The table below lists the calculated defect formation energy, outward shift of the neighbours and maximum shift of a host atom of 16 point defects in crystals that contain magnesium. All values were obtained with PET-OMat-S in UPET.

| crystal | crystal structure | defect | defect formation energy (eV) | mean outward shift of neighbours (Å) | max. shift of a host atom (Å) |
|---|---|---|---|---|---|
| MgSiN2 | Pna2_1 | Si-on-Mg antisite, cell of 32 atoms | 3.908 | 0.03 | 0.53 |
| MgGeSeS | R3m | S vacancy, cell of 27 atoms | 2.749 | -0.09 | 0.48 |
| MgBe3O4 | Cm | Be vacancy (site 1 of 3), cell of 31 atoms | 7.779 | 0.28 | 0.36 |
| Li2Mg | Cmcm | Mg vacancy, cell of 35 atoms | 0.472 | -0.05 | 0.36 |
| Mg3Pb4Se4S3 | R3m | Pb-on-Mg antisite (site 3 of 3), cell of 42 atoms | 1.581 | 0.21 | 0.23 |
| Li3Mg2 | C2/m | Li vacancy (next to 10 Li and 4 Mg), cell of 34 atoms | 0.648 | -0.04 | 0.22 |
| MgZnSe2 | P3m1 | Zn vacancy (site 1 of 3), cell of 35 atoms | 3.202 | 0.01 | 0.20 |
| MgZn3O4 | Cm | Zn vacancy (site 1 of 3), −2.4% biaxial strain in the (11-20) plane, cell of 31 atoms | 5.243 | 0.12 | 0.18 |
| Mg6ZnO7 | C2/m | Mg vacancy (site 3 of 3), cell of 41 atoms | 7.472 | 0.14 | 0.18 |
| MgCu4Sn | F-43m | Mg vacancy, cell of 23 atoms | 1.497 | -0.02 | 0.16 |
| Mg2ZnCdTe4 | P3m1 | Zn-on-Cd antisite, cell of 32 atoms | -0.012 | -0.13 | 0.14 |
| MgZn2S3 | R3m | Zn vacancy (site 1 of 4), cell of 35 atoms | 3.982 | 0.01 | 0.09 |
| Mg2Sn | antifluorite | Mg vacancy, cell of 23 atoms | 0.823 | -0.02 | 0.07 |
| Mg3ZnO4 | Pm-3m | Zn-on-Mg antisite, cell of 32 atoms | 2.822 | 0.03 | 0.03 |
| MgZn3Cd2O6 | P3m1 | Mg-on-Zn antisite (site 2 of 3), cell of 36 atoms | -2.382 | -0.01 | 0.01 |
| MgPd3 | Cu3Au type | Pd-on-Mg antisite, cell of 32 atoms | -0.244 | 0.00 | 0.00 |

The outward shift of the neighbours and the defect formation energy largely move together, so a larger outward shift of the neighbours mostly comes with a higher defect formation energy. Compare the Pd-on-Mg antisite in MgPd3 with the S vacancy in MgGeSeS. The outward shift of the neighbours is larger for the Pd-on-Mg antisite in MgPd3 (0.00 Å against -0.09 Å), but the defect formation energy of the Pd-on-Mg antisite in MgPd3 is lower (-0.244 eV against 2.749 eV). Of all the entries, the Be vacancy in MgBe3O4 reaches the largest outward shift of the neighbours, 0.28 Å, whereas the Zn-on-Cd antisite in Mg2ZnCdTe4 shows the smallest, -0.13 Å.

The defects studied carry no charge, and their energies are for atoms exchanged with the pure elements.